For 13 crystals of three elements, maximum instantaneous d-shell moment, Sommerfeld coefficient and quasiparticle mass enhancement were calculated with PBEsol+DMFT, using w2dynamics. The results are tabulated below. All structures were relaxed with PBEsol before these calculations. The DMFT results are for the paramagnetic state at 600 K.

```
crystal                    max. instantaneous moment of a d shell (μB)  Sommerfeld coefficient γ (mJ/(K²·mol of atoms))  mass enhancement
Mn6AlGa (P4/mmm)                                                  2.45                                             18.1               3.4
AlGaFe3 (R-3m)                                                    2.06                                             11.6               3.0
TiVO4 (Pmn2_1)                                                    1.58                                              5.3               2.3
Ti3CoS6 (R-3)                                                     1.52                                              2.2               1.7
CaMoO3 (I4/mcm)                                                   1.79                                              1.9               1.6
GaCo3Ge2 (P6/mmm)                                                 1.38                                              2.6               1.5
ZrFePb (Ima2)                                                     1.83                                              2.2               1.4
CsNbCl3 (P6_3/mmc)                                                1.67                                              1.3               1.4
CaRh2O6 (P-31m)                                                   1.54                                              3.7               1.3
SmCuO3 (cubic perovskite)                                         0.95                                              0.6               1.3
NbV3C4 (Pm-3m)                                                    1.74                                              1.5               1.2
Ti2AlN (R-3m)                                                     1.55                                              1.4               1.2
PdSnH6 (R-3)                                                      0.78                                              0.3               1.0
```

As a rule, the quasiparticle mass enhancement is larger in crystals whose Sommerfeld coefficient is larger. CaRh2O6 and CaMoO3 break the pattern. Sommerfeld coefficient: 3.7 mJ/(K²·mol of atoms) for CaRh2O6, 1.9 mJ/(K²·mol of atoms) for CaMoO3. Quasiparticle mass enhancement: 1.3 for CaRh2O6, 1.6 for CaMoO3, so the quasiparticle mass enhancement of CaRh2O6 is smaller. The 3 crystals that contain gallium have a mean quasiparticle mass enhancement of 2.6. The others average 1.4. At the top of the quasiparticle mass enhancement range is Mn6AlGa with 3.4. At the bottom is PdSnH6 with 1.0.